For 10 films that contain oxygen, the table gives the electron affinity and ionisation energy as calculated with PBEsol+D3(BJ). The calculations were run in VASP 6.6.1. The crystal structures used here were relaxed beforehand with PBEsol.

| crystal | crystal structure | film | electron affinity (eV) | ionisation energy (eV) |
|---|---|---|---|---|
| LaBiTeO2(101) | – | 8 Å, La at the surface | 1.20 | 2.4 |
| Bi2TeO2(101) | – | 8 Å, Bi at the surface | 3.19 | 4.1 |
| Mg3Zn2O5(001) | Immm | 15.0 Å | 3.00 | 4.3 |
| InCu3O2(0001) | R-3m | 6.5 Å | 3.89 | 4.8 |
| ZnCuO2(110) | Pmma | 7.9 Å | 4.74 | 4.8 |
| Cu2O(111) | Pn-3m | 4.9 Å | 4.47 | 5.2 |
| Ba2SnPbO6(100) | – | 9 Å, O at the surface | 5.46 | 5.9 |
| SiO2(110) | C222_1 | 13.1 Å | 4.91 | 7.0 |
| Ga2O3(100) | C2/m | 17.9 Å | 4.89 | 7.1 |
| SnO2(0001) | P3_121 | 12.5 Å | 5.79 | 7.3 |

The electron affinity ranges from 1.20 eV for LaBiTeO2(101) to 5.79 eV for SnO2(0001). The ionisation energy mostly follows the electron affinity, so that a larger electron affinity tends to come with a higher ionisation energy. Ga2O3(100) and Ba2SnPbO6(100) are one counterexample. The electron affinity of Ba2SnPbO6(100) (5.46 eV) is larger than that of Ga2O3(100) (4.89 eV), but the ionisation energy of Ba2SnPbO6(100) (5.9 eV) is lower than that of Ga2O3(100) (7.1 eV).